Results: defect formation energy and outward shift of the neighbours of point defects in crystals that contain aluminium

Calculated values of defect formation energy and outward shift of the neighbours are given for 12 point defects in crystals that contain aluminium. All calculations were carried out in UPET at the PET-OMat-S level.

| crystal | crystal structure | defect | defect formation energy (eV) | mean outward shift of neighbours (Å) |
|---|---|---|---|---|
| AlInAsP | Pmm2 | As-on-In antisite, cell of 32 atoms | 1.6 | -0.01 |
| Al3Sb2As | P3m1 | Sb vacancy (site 4 of 4), cell of 35 atoms | 3.0 | -0.38 |
| TiAl10Mo | P312 | Ti-on-Al antisite (site 4 of 5), cell of 36 atoms | -0.4 | 0.00 |
| ScAlGa2N4 | P-42m | Sc-on-Al antisite, cell of 32 atoms | -0.3 | 0.16 |
| AlInO3 | Cm | In-on-Al antisite (4-fold site), cell of 30 atoms | 3.6 | 0.24 |
| ZrAl3 | I4/mmm | Zr-on-Al antisite (site 2 of 3), cell of 32 atoms | 0.1 | 0.03 |
| Sc2AlN3 | Immm | Al-on-Sc antisite, cell of 30 atoms | 1.7 | -0.08 |
| Al6C3N2 | R-3m | Al vacancy (next to 1 C and 3 N), cell of 32 atoms | 5.3 | 0.16 |
| GaAlP2 | P-4m2 | Ga-on-P antisite, cell of 32 atoms | 3.0 | 0.11 |
| MgAl2C2 | P-3m1 | C-on-Al antisite, cell of 30 atoms | 3.7 | -0.22 |
| AlGaIn2N4 | Pm | Al-on-Ga antisite, cell of 32 atoms | -1.9 | -0.06 |
| Ga3AlAs4 | Pmm2 | As-on-Ga antisite (site 1 of 2), cell of 32 atoms | 1.9 | 0.12 |

The outward shifts of the neighbours and defect formation energies in the table show no consistent connection. The defect formation energies range from -1.9 eV for the Al-on-Ga antisite in AlGaIn2N4 to 5.3 eV for the Al vacancy in Al6C3N2.

Neutral defects are considered, with energies referred to the pure elements as the source and sink of atoms.